**Crystals that contain nickel compared by maximum atomic spin moments**

For 8 crystals that contain nickel, the table gives maximum atomic spin moments as calculated with PBE+U in GPAW 26.7.0. All structures come from an earlier relaxation with PBEsol, a different method. Mean atomic masses are taken from the formula and are not results of the calculations.

| crystal | structure | mean atomic mass (u) | max. spin moment of an atom (μB) |
|---|---|---|---|
| Na2NiO2 | P-3m1 | 27 | 1.62 |
| KNaNiF4 | I4mm | 28 | 1.85 |
| Ni3P2O8 | P2_1/c | 28 | 1.82 |
| Li2Ni3SbO8 | R-3m | 31 | 1.32 |
| CoNiO3 | R-3 | 33 | 1.67 |
| FeNi2O3 | P-3m1 | 37 | 3.67 |
| Ni2NF | R3m | 38 | 1.60 |
| InNi2SbO6 | R3 | 45 | 1.78 |

No clear link between the maximum atomic spin moment and the mean atomic mass can be seen here.